Defect formation energy and maximum atomic spin moment, calculated for oxygen vacancies in crystals that contain oxygen

For 9 oxygen vacancies in crystals that contain oxygen, defect formation energy and maximum atomic spin moment were calculated with PBEsol in VASP, and the table gives the results.

| crystal | crystal structure | defect | defect formation energy (eV) | max. spin moment of an atom (μB) |
|---|---|---|---|---|
| Ti3VO8 | Cm | O vacancy (site 7 of 8), cell of 35 atoms | 4.959 | 1.377 |
| Th2CeO6 | Immm | O vacancy (next to 2 Ce and 2 Th), cell of 35 atoms | 4.542 | 0.522 |
| Hf2TiVO8 | P2/m | O vacancy (next to 2 Hf and 1 V), cell of 23 atoms | 5.673 | 1.563 |
| NbVO4 | P2_1/c | O vacancy (next to 2 Nb and 1 V), cell of 35 atoms | 5.813 | 1.683 |
| Fe3PO7 | R3m | O vacancy (3-fold site), cell of 32 atoms | 2.651 | 4.002 |
| MgV2O6 | C2/m | O vacancy (2-fold site), cell of 26 atoms | 4.563 | 1.433 |
| ZnCr2O4 | spinel | O vacancy, cell of 27 atoms | 4.849 | 2.850 |
| MnO2 | rutile | O vacancy, cell of 23 atoms | 0.373 | 2.987 |
| Sr2ScVO6 | I4/m | O vacancy (6-fold site), cell of 29 atoms | 4.016 | 0.760 |

Maximum atomic spin moment and defect formation energy show no clear relation in this table. Mean defect formation energy: 5.005 eV for the 5 crystals that contain vanadium, 3.104 eV for the others. Defect energies are for neutral defects, with atoms exchanged with the pure elements.